Below are the ionisation energy and band gap for 6 films that contain germanium. I computed every value with PBEsol in the unnamed plane-wave code.

| crystal | crystal structure | film | ionisation energy (eV) | band gap (eV) |
|---|---|---|---|---|
| GeSnTe2(11-20) | R3m | 6.4 Å | 4.6 | 0.3 |
| MgGeN2(11-20) | P3m1 | 12.8 Å | 4.7 | 0.7 |
| Si3Ge(11-20) | R3m | 7.8 Å, H-capped | 4.6 | 1.1 |
| In2Ge2O7(110) | C2/m | 10.5 Å | 7.4 | 1.7 |
| MgSc2GeO6(010) | P2_1/c | 5.3 Å | 6.3 | 3.4 |
| GeO2(0001) | P3_121 | 9.5 Å | 8.2 | 3.5 |

Taking only the 3 crystals that contain oxygen, I get a mean ionisation energy of 7.3 eV. The others give 4.6 eV. On the whole the band gap goes up with the ionisation energy, with some exceptions. I note MgGeN2(11-20) as an exception. Against Si3Ge(11-20), it has the higher ionisation energy (4.7 eV against 4.6 eV), while its band gap is smaller (0.7 eV against 1.1 eV).